### Films with (110) faces: density of states near the Fermi level, work function and maximum atomic spin moment

The density of states near the Fermi level, work function and maximum atomic spin moment given here for 11 films with (110) faces are computed values. They come from PBE calculations carried out with SIESTA. Before these calculations, all structures had been relaxed with PBEsol.

```
crystal,crystal structure,film,DOS within 0.2 eV of the Fermi level (states/eV per atom),work function (eV),max. spin moment of an atom (μB)
CoPt(110),P4/mmm,11.3 Å,1.256,4.926,2.0
Fe2NiPt(110),Pmmm,4.2 Å,1.085,4.769,3.0
Co3Pd2(110),I4/mmm,7.4 Å,1.034,4.596,2.1
AlFe(110),CsCl type,6.0 Å,1.239,4.537,2.0
MnAl2Co(110),P4/mmm,5.9 Å,0.834,4.510,3.3
NiAg(110),CsCl type,4.2 Å,1.671,4.479,0.6
Mn2AuIr(110),P4/mmm,4.0 Å,0.847,4.391,4.2
FeNi(110),P4/mmm,3.5 Å,0.973,4.390,2.9
Mn2ZnNi(110),P4/mmm,6.1 Å,0.537,4.151,3.8
Ni(110),fcc,7.3 Å,1.716,4.146,0.8
Fe3Ni2(110),C2/m,7.5 Å,1.081,4.009,3.0
```

The density of states near the Fermi level of Ni(110) is the highest in this set, at 1.716 states/eV per atom. At the other end, Mn2ZnNi(110) has a density of states near the Fermi level of 0.537 states/eV per atom. In this table, the maximum atomic spin moment mostly falls as the density of states near the Fermi level rises. A few crystals may depart from this.

The trend does not hold for Fe2NiPt(110) and Co3Pd2(110). Fe2NiPt(110) has a higher density of states near the Fermi level than Co3Pd2(110) (1.085 states/eV per atom and 1.034 states/eV per atom). Its maximum atomic spin moment of 3.0 μB is still larger than the 2.1 μB of Co3Pd2(110). Of the crystals listed, 3 contain manganese. These have a mean density of states near the Fermi level of 0.739 states/eV per atom, compared with 1.257 states/eV per atom for the remainder.